# Crystals that contain oxygen, with minimum direct gap and formation energy

Below are 8 crystals that contain oxygen, each with its minimum direct gap and formation energy as calculated with PBEsol in VASP 6.6.1.

\begin{tabular}{lrrr}
\hline
crystal & structure & minimum direct gap (eV) & formation energy (eV/atom) \\
\hline
Li2NbCo3O8 & R-3m & 0.8 & -1.774 \\
GaInO3 & Pnma & 1.8 & -1.775 \\
Sr2PtTeO6 & C2/m & 2.1 & -1.753 \\
ZrSiGe2O6 & Pmm2 & 2.2 & -2.143 \\
Ba4HfTi2SnO12 & Amm2 & 2.4 & -3.065 \\
TiO2 & P4\_2/nmc & 2.4 & -3.049 \\
Sc3AlCd2O8 & R-3m & 2.5 & -2.805 \\
Sc2O3 & P-42\_1c & 4.2 & -3.451 \\
\hline
\end{tabular}

Crystals with a larger minimum direct gap mostly have a lower formation energy. Ba4HfTi2SnO12 and Sc3AlCd2O8 are one counterexample. The minimum direct gap of Sc3AlCd2O8 (2.5 eV) is larger than that of Ba4HfTi2SnO12 (2.4 eV), but the formation energy of Sc3AlCd2O8 (−2.805 eV/atom) is higher than that of Ba4HfTi2SnO12 (−3.065 eV/atom). The minimum direct gap ranges from 0.8 eV for Li2NbCo3O8 up to 4.2 eV for Sc2O3.